For 11 point defects in crystals that contain selenium, the table reports the distance to the site's neighbours, change in volume per atom and density of states near the Fermi level, computed at the rev-vdW-DF2 level in Quantum ESPRESSO 7.5.

| crystal | crystal structure | defect | mean distance to neighbours (Å) | change in volume (%) | DOS within 0.4 eV of the Fermi level (states/eV per atom) |
|---|---|---|---|---|---|
| PdSe2 | Pa-3 | 25% Co | 2.41 | -5.588 | 0.6 |
| NbMoTeSe3 | P3m1 | Fe-doped, cell of 24 atoms | 2.56 | -1.558 | 0.3 |
| TiMoSe4 | P-6m2 | 25% Nb | 2.58 | 0.113 | 0.4 |
| W3MoTe4Se4 | Pm | 25% Br | 2.62 | -2.344 | 0.3 |
| TiWSe4 | P-6m2 | Sc-doped, cell of 24 atoms | 2.65 | 2.227 | 0.5 |
| PtTeSe | C2/m | 25% In | 2.76 | 3.558 | 0.4 |
| TaWTe2Se2 | P3m1 | 12.5% I | 2.77 | -1.164 | 0.5 |
| TaMoSe4 | P-6m2 | Bi-doped, cell of 24 atoms | 2.79 | 4.879 | 0.3 |
| TiMoTe3Se | P3m1 | Sb-doped, cell of 24 atoms | 2.89 | -1.137 | 0.5 |
| TiSe2 | CdI2 type | La-doped, cell of 27 atoms | 2.90 | 5.899 | 0.3 |
| ZrSe3 | P2_1/m | 12.5% La | 3.02 | 3.091 | 0.3 |

The distance to the site's neighbours and the change in volume per atom broadly increase together: where the distance to the site's neighbours is larger, the change in volume per atom is usually larger. One case that departs from this is Sb-doped TiMoTe3Se, whose distance to the site's neighbours of 2.89 Å exceeds the 2.76 Å of PtTeSe with 25% In, while its change in volume per atom of -1.137 % is smaller than the 3.558 % of PtTeSe with 25% In.

Although their distance to the site's neighbours is almost equal, 2.77 Å for TaWTe2Se2 with 12.5% I and 2.79 Å for Bi-doped TaMoSe4, the change in volume per atom differs markedly: -1.164 % against 4.879 %. The change in volume per atom ranges from -5.588 % for PdSe2 with 25% Co to 5.899 % for La-doped TiSe2.